### The band gap, surface energy, ionisation energy and mean nearest-neighbour distance of films with (11-20) faces from calculation

For 9 films with (11-20) faces, the band gap, surface energy, ionisation energy and mean nearest-neighbour distance were computed with the unnamed plane-wave code using PBE. The values are collected in the table below.

| crystal | crystal structure | film | band gap (eV) | surface energy (J/m²) | ionisation energy (eV) | mean nearest-neighbour distance (Å) |
|---|---|---|---|---|---|---|
| BN(11-20) | wurtzite | 12.8 Å | 4.03 | 2.167 | 6.71 | 1.527 |
| LiNbO3(11-20) | R3c | 5.2 Å | 3.34 | 0.824 | 6.74 | 1.879 |
| MgTiO3(11-20) | R-3 | 7.6 Å | 2.80 | 1.224 | 6.81 | 1.888 |
| LuGaO3(11-20) | R3c | 5.4 Å | 2.53 | 0.995 | 6.30 | 1.968 |
| Be3CdTe2S2(11-20) | R3m | 9.8 Å | 1.78 | 0.214 | 5.32 | 2.249 |
| CuInS2(11-20) | P6_3/mmc | 3.9 Å | 1.82 | 0.091 | 5.79 | 2.259 |
| AlInP2(11-20) | R3m | 8.1 Å | 1.52 | 0.670 | 5.54 | 2.405 |
| CdS(11-20) | wurtzite | 6.3 Å | 1.99 | 0.347 | 6.09 | 2.501 |
| In4SbAs3(11-20) | P3m1 | 4.4 Å | 1.68 | 0.296 | 5.20 | 2.648 |

Of the crystals listed, BN(11-20) has the highest surface energy, at 2.167 J/m², and CuInS2(11-20) the lowest, at 0.091 J/m². The table shows a general tendency for the ionisation energy to rise with the surface energy, even if individual crystals depart from it. A comparison of In4SbAs3(11-20) with CuInS2(11-20) runs the other way. With 0.296 J/m² against 0.091 J/m², the surface energy of In4SbAs3(11-20) is higher, while its ionisation energy, 5.20 eV against 5.79 eV, is lower. The 3 crystals that contain sulfur have a mean surface energy of 0.217 J/m², compared with 1.029 J/m² for the rest.